For each of 10 iron-doped crystals that contain sulfur, the table shows the change in volume per atom, substitution energy and distance to the site's neighbours. These figures were computed with MACE-MPA-0+D3(BJ), using MACE.

| crystal | crystal structure | defect | change in volume (%) | substitution energy (eV) | mean distance to neighbours (Å) |
|---|---|---|---|---|---|
| WMo2S6 | Cm | Fe-doped, cell of 27 atoms | −0.10 | 2.3 | 2.2770 |
| WMo3S8 | Pmm2 | Fe-doped, cell of 24 atoms | 0.40 | 2.3 | 2.2845 |
| MoS2 | P6_3/mmc | Fe-doped, cell of 24 atoms | 0.11 | 2.4 | 2.2903 |
| WMoSe2S2 | P-6m2 | Fe-doped, cell of 24 atoms | −0.14 | 2.3 | 2.2994 |
| Mo2SeS3 | P-6m2 | Fe-doped, cell of 36 atoms | −0.11 | 2.1 | 2.3528 |
| W2SeS3 | C2/m | Fe-doped, cell of 24 atoms | 0.10 | 1.9 | 2.3586 |
| W2Mo2Se5S3 | P3m1 | Fe-doped, cell of 36 atoms | 0.12 | 2.0 | 2.3595 |
| W4Se7S | P3m1 | Fe-doped, cell of 36 atoms | −0.37 | 1.3 | 2.4179 |
| Mo4Te3Se2S3 | P3m1 | Fe-doped, cell of 36 atoms | −0.46 | 1.4 | 2.5000 |
| Ga4Te3S | Cm | Fe-doped, cell of 32 atoms | 0.03 | 1.8 | 2.5064 |

Among these crystals, Fe-doped MoS2 has the highest substitution energy (2.4 eV) and Fe-doped W4Se7S the lowest substitution energy (1.3 eV). As a rule here, the distance to the site's neighbours is smaller in crystals whose substitution energy is higher. Compare Fe-doped MoS2 with Fe-doped WMo2S6. With 2.4 eV against 2.3 eV, Fe-doped MoS2 has the higher substitution energy. Its distance to the site's neighbours, however, is larger, at 2.2903 Å against 2.2770 Å. Likewise, Fe-doped Ga4Te3S has a higher substitution energy than Fe-doped W4Se7S (1.8 eV against 1.3 eV), while its distance to the site's neighbours is larger (2.5064 Å against 2.4179 Å). The 7 crystals that contain molybdenum have a mean substitution energy of 2.1 eV. For the others, the mean is 1.7 eV. The defects are neutral. Their energies are for atoms exchanged with the pure elements.